## Summary of band gaps for crystals of space group Cm

Listed below are 10 crystals of space group Cm together with their band gaps. These values were obtained from PBEsol0 calculations in VASP. All crystal structures had been relaxed with PBE before the present calculations were made. The values of mean atomic mass were taken from the formulas and are not outputs of the calculations.

| crystal | mean atomic mass (u) | band gap (eV) |
|---|---|---|
| AlIn3Sb2As2 | 95.60 | 0.6 |
| ZnCdHg2S4 | 88.40 | 1.9 |
| AlGa6Sb2As5 | 75.96 | 1.3 |
| AlGa5In2As6N2 | 67.67 | 0.0 |
| AlGa6As5P2 | 62.99 | 2.1 |
| Al5Sb2As2P | 55.92 | 2.2 |
| MgZn2Cd3O6 | 49.02 | 2.3 |
| ScInN2 | 46.95 | 3.1 |
| HfTiSi8C10 | 28.56 | 2.5 |
| Mg2TiSiO6 | 22.06 | 4.4 |

- The band gap ranges from 0.0 eV for AlGa5In2As6N2 to 4.4 eV for Mg2TiSiO6.
- As a rule, though not without exceptions, the crystals with the higher mean atomic mass are those with the smaller band gap.
- This does not hold for ZnCdHg2S4 and AlGa5In2As6N2. The mean atomic mass is 88.40 u for ZnCdHg2S4 and 67.67 u for AlGa5In2As6N2, whereas the band gap is 1.9 eV for ZnCdHg2S4 and 0.0 eV for AlGa5In2As6N2, so that the band gap of ZnCdHg2S4 is larger.
- Separating the 5 crystals that contain aluminium from the rest gives mean band gaps of 1.2 eV and 2.8 eV, respectively.